**Minimum direct gaps for a set of crystals that contain nitrogen**

Calculated minimum direct gaps are given for 14 crystals that contain nitrogen, using r2SCAN as implemented in VASP. Mean atomic mass is derived from composition, not from the calculations.

| crystal | structure | minimum direct gap (eV) | mean atomic mass (u) |
|---|---|---|---|
| AlNO4 | I-4 | 7.3 | 17.5 |
| NaCSN | R3m | 4.7 | 20.3 |
| GaAlN2 | I-42d | 3.4 | 31.2 |
| Sc2Al2InN5 | R-3m | 2.7 | 32.9 |
| Si2GeN4 | Imma | 2.5 | 26.4 |
| CaHfN2 | P4/nmm | 2.2 | 61.6 |
| Si3Sn3N8 | P-6 | 1.9 | 39.5 |
| Sc3InN4 | I4/mmm | 1.1 | 38.2 |
| Ca3AsN | Pm-3m | 1.1 | 41.8 |
| ZrPbN2 | P4/nmm | 1.0 | 81.6 |
| Y2In3N5 | Immm | 0.8 | 59.2 |
| LaN | P6_3/mmc | 0.7 | 76.5 |
| Sr3BiN | Pm-3m | 0.6 | 97.2 |
| YIn4N5 | I4/mmm | 0.6 | 61.8 |

A larger minimum direct gap mostly goes with a lower mean atomic mass, though not in every case. An exception is CaHfN2, whose minimum direct gap of 2.2 eV exceeds that of Sc3InN4 (1.1 eV), yet whose mean atomic mass (61.6 u) is higher than that of Sc3InN4 (38.2 u). A mean minimum direct gap of 4.5 eV is found for the 3 crystals that contain aluminium. The remaining crystals average 1.6 eV.